I ran r2SCAN calculations in GPAW on 6 crystals that contain arsenic, and the table below collects their densities of states near the Fermi level. Mean atomic masses come from the chemical formulas and are not part of the computed results.

\begin{tabular}{lrrr}
\hline
crystal & structure & mean atomic mass (u) & DOS within 0.2 eV of the Fermi level (states/eV per atom) \\
\hline
AlB3AsN3 & Cm & 22 & 0.062 \\
Al3InAsN3 & Pm & 39 & 0.051 \\
Cu2As & P4/nmm & 67 & 0.318 \\
In3AsP2 & I4/mmm & 80 & 0.490 \\
RuAs & NiAs type & 88 & 0.665 \\
InBBiAs & R3m & 102 & 0.033 \\
\hline
\end{tabular}

The highest density of states near the Fermi level in the table belongs to RuAs, at 0.665 states/eV per atom, and the lowest to InBBiAs, at 0.033 states/eV per atom. The density of states near the Fermi level does not follow the mean atomic mass in any clear way here.